For 13 films that contain tungsten, the following table gives the density of states near the Fermi level, mean nearest-neighbour distance, work function and surface energy. All values were calculated with r2SCAN, using VASP.

| crystal | crystal structure | film | DOS within 0.2 eV of the Fermi level (states/eV per atom) | mean nearest-neighbour distance (Å) | work function (eV) | surface energy (J/m²) |
|---|---|---|---|---|---|---|
| IrW(001) | Pmma | 4.8 Å | 0.897 | 2.66 | 5.146 | 2.590 |
| AuW(110) | CsCl type | 4.5 Å | 1.338 | 2.70 | 4.984 | 1.220 |
| CuPt2W(110) | P4/mmm | 5.9 Å | 0.503 | 2.66 | 4.981 | 2.522 |
| VWGe4(110) | C2/m | 12.2 Å | 0.524 | 2.62 | 4.931 | 1.645 |
| Ti2TaW3(11-20) | P3m1 | 9.0 Å | 1.133 | 2.65 | 4.698 | 2.717 |
| TaWMo3(010) | Cm | 8.9 Å | 0.722 | 2.66 | 4.616 | 3.083 |
| W3MoSi8(010) | Cmmm | 7.8 Å | 0.505 | 2.52 | 4.591 | 2.567 |
| Ta2W2Mo3(110) | C2/m | 13.1 Å | 0.641 | 2.68 | 4.491 | 3.439 |
| NbAl6W(010) | C2/m | 9.7 Å | 0.281 | 2.65 | 4.450 | 1.889 |
| Ta2WMoSi8(010) | Cmm2 | 8.0 Å | 0.426 | 2.52 | 4.356 | 2.215 |
| W6C5(110) | C2/m | 8.7 Å | 0.325 | 2.02 | 4.297 | 2.201 |
| Ti2WMoC4(010) | C2/m | 4.6 Å | 0.406 | 2.09 | 4.243 | 3.262 |
| W5Mo(100) | C2/m | 18.9 Å | 0.622 | 2.70 | 4.183 | 4.347 |

As a rule, though not always, the crystals whose density of states near the Fermi level is higher are also those whose mean nearest-neighbour distance is larger. An exception is Ti2TaW3(11-20): its density of states near the Fermi level is higher than that of W5Mo(100) (1.133 states/eV per atom against 0.622 states/eV per atom), yet its mean nearest-neighbour distance is smaller (2.65 Å against 2.70 Å). Likewise, W3MoSi8(010) and NbAl6W(010) do not follow the pattern. The density of states near the Fermi level of W3MoSi8(010) is higher than that of NbAl6W(010) (0.505 states/eV per atom and 0.281 states/eV per atom respectively), whereas its mean nearest-neighbour distance is smaller (2.52 Å against 2.65 Å). The highest density of states near the Fermi level in the table belongs to AuW(110), at 1.338 states/eV per atom, and the lowest to NbAl6W(010), at 0.281 states/eV per atom.